### The maximum atomic spin moment and gap between filled and empty levels of point defects in crystals that contain arsenic

This table gives calculated values of the maximum atomic spin moment and gap between filled and empty levels for 9 point defects in crystals that contain arsenic. The calculations were carried out with mBJ in VASP. The crystal structures were relaxed beforehand with a different method, PBEsol.

| crystal | crystal structure | defect | max. spin moment of an atom (μB) | gap between filled and empty levels (eV) |
|---|---|---|---|---|
| Al4AsP3 | Cm | As vacancy, cell of 31 atoms | 0.0 | 0.66 |
| AlAs | Cmc2_1 | As vacancy, −1% biaxial strain in the (10-10) plane, cell of 31 atoms | 0.1 | 0.50 |
| Mg2AsI | P3m1 | I vacancy, cell of 35 atoms | 0.1 | 0.89 |
| Mg2HfSiAs4 | I-4 | Al-doped, cell of 32 atoms | 0.1 | 0.00 |
| Al2AsP | R3m | Ge-doped, −1.2% biaxial strain in the (0001) plane, cell of 28 atoms | 0.2 | 0.00 |
| SrCaAsI | Pmm2 | 12.5% Ag, +1% biaxial strain in the (001) plane | 0.2 | 0.22 |
| YAsO4 | I4_1/amd | Y interstitial, cell of 37 atoms | 0.2 | 1.00 |
| Na3AsSe3 | P2_13 | I-doped, cell of 28 atoms | 0.4 | 1.30 |
| TiCoAs | half-Heusler | Ti vacancy, cell of 23 atoms | 0.8 | 0.00 |

Knowing the maximum atomic spin moment of a crystal in this table does not allow a reliable guess at its gap between filled and empty levels.